This table lists the transverse speed of sound, elastic constant C13, longitudinal speed of sound and Poisson's ratio of 15 crystals of space group R3m that contain antimony. The values were calculated with SevenNet-l3i5 in SevenNet.

| crystal | transverse speed of sound (km/s) | C13 (GPa) | longitudinal speed of sound (km/s) | Poisson's ratio |
|---|---|---|---|---|
| Al4Sb2AsP | 2.6 | 38.1 | 4.990 | 0.30 |
| B4SbAs5 | 2.3 | 65.8 | 4.811 | 0.36 |
| Al4GaSb3P2 | 2.5 | 35.9 | 4.782 | 0.30 |
| CaZrNi2Sb2 | 2.3 | 65.7 | 4.463 | 0.32 |
| Ga2In2SbAs3 | 1.9 | 31.5 | 3.738 | 0.31 |
| GaIn3Sb2P2 | 1.9 | 25.5 | 3.634 | 0.31 |
| Ga2In3Sb3As2 | 1.7 | 28.4 | 3.388 | 0.33 |
| GaCdSbSe | 1.7 | 24.7 | 3.338 | 0.32 |
| InCdSbSe | 1.6 | 29.2 | 3.309 | 0.36 |
| AlGaIn2Sb4 | 1.7 | 22.4 | 3.295 | 0.32 |
| AlIn4Sb5 | 1.6 | 27.0 | 3.289 | 0.35 |
| GaInSb2 | 1.7 | 19.6 | 3.106 | 0.30 |
| GaHgSbS | 1.6 | 22.4 | 3.046 | 0.30 |
| GaHgSbSe | 1.5 | 20.8 | 2.898 | 0.30 |
| GaHgSbTe | 1.4 | 18.6 | 2.748 | 0.31 |

The highest elastic constant C13 in the table belongs to B4SbAs5 (65.8 GPa). The lowest elastic constant C13 belongs to GaHgSbTe (18.6 GPa). In most cases, a higher elastic constant C13 goes with a higher longitudinal speed of sound. Comparing InCdSbSe and GaIn3Sb2P2 shows an exception. The elastic constant C13 is higher for InCdSbSe (29.2 GPa) than for GaIn3Sb2P2 (25.5 GPa). The longitudinal speed of sound, however, is lower for InCdSbSe (3.309 km/s) than for GaIn3Sb2P2 (3.634 km/s). The series GaHgSbS 22.4 GPa, GaHgSbSe 20.8 GPa, GaHgSbTe 18.6 GPa follows one group of the periodic table downward. The elastic constant C13 becomes smaller at every step. I split the table into two groups. The 10 crystals that contain gallium have a mean elastic constant C13 of 25.0 GPa. For the rest, the mean is 45.2 GPa.